# Calculated densities of states near the Fermi level of crystals of three elements

The table below lists the densities of states near the Fermi level of 8 crystals of three elements, calculated at the LDA level with PySCF 2.15.1. The geometries used here are those obtained from an earlier relaxation with rev-vdW-DF2. Mean atomic masses are taken from the formulae rather than from the calculations.

| crystal | DOS within 0.2 eV of the Fermi level (states/eV per atom) | mean atomic mass (u) |
|---|---|---|
| Si4GeC3 (P3m1) | 0.223 | 27.63 |
| BSbN2 (Pmmn) | 0.279 | 40.15 |
| Al2PN (P-3m1) | 0.298 | 24.74 |
| SiPb2C (Pmm2) | 0.344 | 113.62 |
| In2PN (P-3m1) | 0.410 | 68.66 |
| TaWSe4 (P-6m2) | 0.431 | 113.45 |
| WSbBr (P-6m2) | 0.741 | 128.50 |
| ReTeSe (P-6m2) | 0.953 | 130.93 |

The highest density of states near the Fermi level belongs to ReTeSe (0.953 states/eV per atom) and the lowest to Si4GeC3 (0.223 states/eV per atom). The data suggest that the mean atomic mass is generally higher for crystals with a higher density of states near the Fermi level. This does not hold for every pair. Al2PN has the higher density of states near the Fermi level (0.298 states/eV per atom against 0.223 states/eV per atom for Si4GeC3), yet its mean atomic mass is lower: 24.74 u against 27.63 u.